Calculated density, shear modulus, longitudinal speed of sound and mean nearest-neighbour distance of crystals of space group Cm

For 16 crystals of space group Cm, we calculated density, shear modulus, longitudinal speed of sound and mean nearest-neighbour distance with GFN1-xTB in tblite. The results are in the table.

| crystal | density (g/cm³) | shear modulus (GPa) | longitudinal speed of sound (km/s) | mean nearest-neighbour distance (Å) |
|---|---|---|---|---|
| SiGe8Sn | 4.89 | 33 | 4.822 | 2.49 |
| Ga5SbAs3P | 4.90 | 30 | 4.471 | 2.49 |
| AlGa3In2AsP5 | 4.13 | 33 | 5.258 | 2.43 |
| HfSi4C5 | 4.79 | 87 | 7.805 | 1.94 |
| Si5Ge4PbC2 | 4.67 | 45 | 5.639 | 2.17 |
| Al2Ga4SbAs3P2 | 4.38 | 29 | 4.827 | 2.44 |
| Al4Ga4P7N | 3.09 | 38 | 6.244 | 2.32 |
| AlGa2In2AsP4 | 4.21 | 32 | 5.144 | 2.43 |
| Si5Ge3Sn2 | 4.09 | 35 | 5.522 | 2.45 |
| Al2Ga2InAsP4 | 3.72 | 35 | 5.575 | 2.40 |
| Al3Ga3As4P2 | 4.02 | 32 | 5.151 | 2.41 |
| AlB3P2N2 | 2.96 | 94 | 9.884 | 1.76 |
| Al3Ga3As5P | 4.26 | 30 | 4.928 | 2.42 |
| Al4GaAs5 | 4.15 | 28 | 4.969 | 2.42 |
| Al2Ga2InAs2P3 | 4.03 | 33 | 5.258 | 2.40 |
| Al3Ga3AsP5 | 3.27 | 35 | 5.786 | 2.40 |

The shear modulus and the longitudinal speed of sound mostly go together: a higher shear modulus usually means a higher longitudinal speed of sound. Not all crystals follow this. SiGe8Sn has a higher shear modulus than Al4GaAs5, 33 GPa against 28 GPa. Its longitudinal speed of sound, 4.822 km/s, is still lower than the 4.969 km/s of Al4GaAs5. AlB3P2N2 has the highest shear modulus, at 94 GPa. Al4GaAs5 has the lowest shear modulus, at 28 GPa.